Computed density and mean nearest-neighbour distance for crystals of the Cu3Au type that contain palladium

We calculated the density and mean nearest-neighbour distance of 6 crystals of the Cu3Au type that contain palladium with PET-MAD-S 1.6 in UPET 0.3.1, and the results are listed below. Unlike the other columns, the mean atomic mass needs no calculation: it comes straight from the formula.

| crystal | density (g/cm³) | mean nearest-neighbour distance (Å) | mean atomic mass (u) |
|---|---|---|---|
| Cu3Pd | 10.0 | 2.595 | 74 |
| AgPd3 | 11.4 | 2.800 | 107 |
| Ag3Pd | 10.7 | 2.871 | 108 |
| InPd3 | 11.3 | 2.828 | 109 |
| LuPd3 | 12.3 | 2.865 | 124 |
| Au3Pd | 16.9 | 2.891 | 174 |

The mean nearest-neighbour distance ranges from 2.595 Å for Cu3Pd up to 2.891 Å for Au3Pd. A higher mean atomic mass mostly goes with a larger mean nearest-neighbour distance here, although the trend is not strict. InPd3 goes against this: its mean atomic mass is higher than that of Ag3Pd (109 u against 108 u), yet its mean nearest-neighbour distance is smaller (2.828 Å against 2.871 Å).